For 11 crystals that contain zinc, we calculated the transverse speed of sound and elastic constant C11 with PET-MAD-S 1.6, using UPET. The results are collected in the table below.

```
crystal       structure  transverse speed of sound (km/s)  C11 (GPa)
Zn6Sb3As           R-3m                             1.617         73
K2ZnSiSe4           I-4                             1.803         64
ZnCdTe2           P-4m2                             1.808         70
MgZn5Te5S          P3m1                             2.072         78
Zn2TeSe            P3m1                             2.187         88
ZnSnSeS          P4/mmm                             2.282        111
ZnCu6              R-3m                             2.355        212
MgZnSe2            R-3m                             2.460        121
ZnS            wurtzite                             2.833        122
ZnBeS2             P3m1                             3.661        143
LiZnP      half-Heusler                             3.881        131
```

ZnCu6 has the highest elastic constant C11 in the table, at 212 GPa, and K2ZnSiSe4 has the lowest elastic constant C11, at 64 GPa. Broadly, where the elastic constant C11 is higher, the transverse speed of sound is higher too.

One exception is given by ZnCu6 and ZnS: the elastic constant C11 is higher for ZnCu6 (212 GPa) than for ZnS (122 GPa), while the transverse speed of sound is lower for ZnCu6 (2.355 km/s) than for ZnS (2.833 km/s). The mean elastic constant C11 is 79 GPa among the 3 entries that contain tellurium and 122 GPa among those that do not.